Point defects in crystals that contain arsenic, calculated defect formation energy, outward shift of the neighbours and maximum shift of a host atom

This section collects defect formation energy, outward shift of the neighbours and maximum shift of a host atom for 17 point defects in crystals that contain arsenic. All values are my own SevenNet-0+D3(BJ) results from SevenNet 0.13.0.

| crystal | crystal structure | defect | defect formation energy (eV) | mean outward shift of neighbours (Å) | max. shift of a host atom (Å) |
|---|---|---|---|---|---|
| Al5GaAs3P3 | P3m1 | Al vacancy (site 2 of 5), cell of 47 atoms | 3.131 | -0.28 | 0.385 |
| Ga5Sb2As3 | R3m | As vacancy (site 2 of 3), cell of 29 atoms | 2.512 | -0.43 | 0.566 |
| Al2InAsP2 | P3m1 | Al vacancy (next to 1 As and 3 P), cell of 23 atoms | 3.090 | -0.25 | 0.421 |
| Ga6Sb5As | P3m1 | Sb vacancy (site 1 of 5), cell of 35 atoms | 1.928 | -0.57 | 0.640 |
| GaInAsP | R3m | P vacancy, cell of 27 atoms | 1.552 | -0.44 | 0.491 |
| Al4GaInAs2P4 | C2 | Al vacancy (site 4 of 4), cell of 47 atoms | 2.635 | -0.33 | 0.398 |
| AlGa2In2As5 | R3m | Ga vacancy (site 2 of 2), cell of 29 atoms | 2.007 | -0.31 | 0.559 |
| AlGaAsP | R3m | As-on-Al antisite, cell of 28 atoms | 1.459 | 0.04 | 0.108 |
| AlAs | zinc blende | As-on-Al antisite, cell of 32 atoms | 0.756 | 0.06 | 0.056 |
| In2AsP | Pm | As-on-In antisite (site 6 of 6), cell of 24 atoms | 0.913 | -0.10 | 0.110 |
| Al5As3P2 | R3m | As-on-P antisite (site 1 of 2), cell of 40 atoms | 0.303 | 0.07 | 0.087 |
| Al3Ga2As5 | R3m | Al vacancy (site 2 of 3), cell of 29 atoms | 2.599 | -0.29 | 0.321 |
| In6As5P | Cm | P-on-As antisite (site 4 of 5), cell of 36 atoms | -0.003 | -0.07 | 0.080 |
| Ga3SbAs2 | P3m1 | As-on-Sb antisite (site 2 of 2), cell of 36 atoms | -0.543 | -0.13 | 0.156 |
| Al2SbAs | P-4m2 | Sb-on-As antisite, cell of 32 atoms | 0.675 | 0.17 | 0.168 |
| AlInAsP | R3m | As vacancy (next to 3 Al and 1 In), cell of 31 atoms | 2.922 | -0.36 | 1.300 |
| AlGa5As4P2 | Pm | Al-on-P antisite (next to 1 Al and 3 Ga), cell of 24 atoms | 2.169 | 0.14 | 0.196 |

The outward shift of the neighbours is largest for the Sb-on-As antisite in Al2SbAs and smallest for the Sb vacancy in Ga6Sb5As. As a rule, a larger maximum shift of a host atom goes with a smaller outward shift of the neighbours here, with some exceptions.

The Sb-on-As antisite in Al2SbAs goes against this. Its maximum shift of a host atom is larger than that of the P-on-As antisite in In6As5P (0.168 Å against 0.080 Å), yet its outward shift of the neighbours is larger (0.17 Å against -0.07 Å). The Al-on-P antisite in AlGa5As4P2 and the As-on-Al antisite in AlGaAsP likewise go against the tendency. Although the Al-on-P antisite in AlGa5As4P2 has the larger maximum shift of a host atom of the two, at 0.196 Å versus 0.108 Å for the As-on-Al antisite in AlGaAsP, its outward shift of the neighbours of 0.14 Å is larger than that of the As-on-Al antisite in AlGaAsP, which is 0.04 Å. All defects here are neutral. Their energies refer to atoms exchanged with the pure elements.